We calculate the densities of states near the Fermi level of 11 crystals that contain sulfur. We use r2SCAN+D3(BJ) and run the calculations in the unnamed plane-wave code. The table below shows the results. All structures are first relaxed with PBE+D3(BJ). Only then do we compute the values. We list the mean atomic mass for comparison. It comes from the formula, not from the calculations.

```
crystal,DOS within 0.2 eV of the Fermi level (states/eV per atom),mean atomic mass (u)
HfTaSe3S (Cm),0.324,104.7
ReMoSe2S2 (P-6m2),0.381,84.0
VMoTe2S2 (P3m1),0.156,77.7
TiReTe2S2 (P-6m2),0.770,92.2
VWS4 (P-6m2),0.141,60.5
ZrReTe2S2 (P-6m2),0.818,99.5
VSn2S6 (P-3m1),0.287,53.4
VPtS4 (P2/m),0.433,62.4
HfVS4 (C2/m),0.321,59.6
TaSeS (P2_1/m),0.451,97.3
TaReTe2S2 (P-6m2),1.008,114.4
```

The density of states near the Fermi level and the mean atomic mass tend to rise together. A higher density of states near the Fermi level usually goes with a higher mean atomic mass. An exception is TiReTe2S2 against HfTaSe3S. Its density of states near the Fermi level is higher (0.770 states/eV per atom against 0.324 states/eV per atom), yet its mean atomic mass is lower (92.2 u against 104.7 u). At the top of the density of states near the Fermi level scale stands TaReTe2S2, with 1.008 states/eV per atom. At the bottom stands VWS4, with 0.141 states/eV per atom. The mean density of states near the Fermi level is 0.744 states/eV per atom for the 4 crystals that contain rhenium and 0.302 states/eV per atom for all others.